For 15 crystals of space group I-4m2, I ran PBEsol calculations in VASP 6.6.1 and collected the volume per atom, effective hole mass, density and formation energy in the table below.

| crystal | volume per atom (Å³) | hole mass (mₑ) | density (g/cm³) | formation energy (eV/atom) |
|---|---|---|---|---|
| TiGeO4 | 11.060 | 1.776 | 4.617 | -2.43 |
| Sc3Ti2N3O4 | 11.172 | 0.385 | 4.170 | -2.30 |
| Al2Ga5InN8 | 11.618 | 0.437 | 5.623 | -0.73 |
| Mg2Zn3O5 | 11.866 | 0.888 | 4.545 | -1.96 |
| ScAl2In2N5 | 13.091 | 0.860 | 5.056 | -0.87 |
| Sc5In2N7 | 14.578 | 1.170 | 4.495 | -1.23 |
| BaCaCu4O4 | 14.793 | 3.485 | 5.563 | -1.38 |
| Al2InAsP2 | 22.807 | 0.240 | 3.709 | -0.40 |
| KNaHCl | 23.362 | 4.481 | 1.751 | -0.99 |
| MgCd2SeS2 | 25.072 | 0.361 | 4.330 | -0.86 |
| Al3Sb2P | 26.076 | 0.209 | 3.772 | -0.21 |
| ZnCd4Se5 | 26.988 | 0.148 | 5.598 | -0.57 |
| Hg2PbSeS2 | 29.583 | 0.352 | 7.030 | -0.20 |
| Cd3Te2S | 30.828 | 0.147 | 5.606 | -0.43 |
| MgCd2Te3 | 33.954 | 0.231 | 5.151 | -0.52 |

There is a tendency for the formation energy to be higher where the volume per atom is larger. BaCaCu4O4 and Al2Ga5InN8 go against this: the volume per atom of BaCaCu4O4 is larger (14.793 Å³ against 11.618 Å³), yet its formation energy is lower (-1.38 eV/atom against -0.73 eV/atom). The extremes of the volume per atom are MgCd2Te3 at 33.954 Å³ and TiGeO4 at 11.060 Å³. Split the table into the 4 crystals that contain cadmium and the others: the mean volume per atom is 29.210 Å³ for the first group and 17.273 Å³ for the second.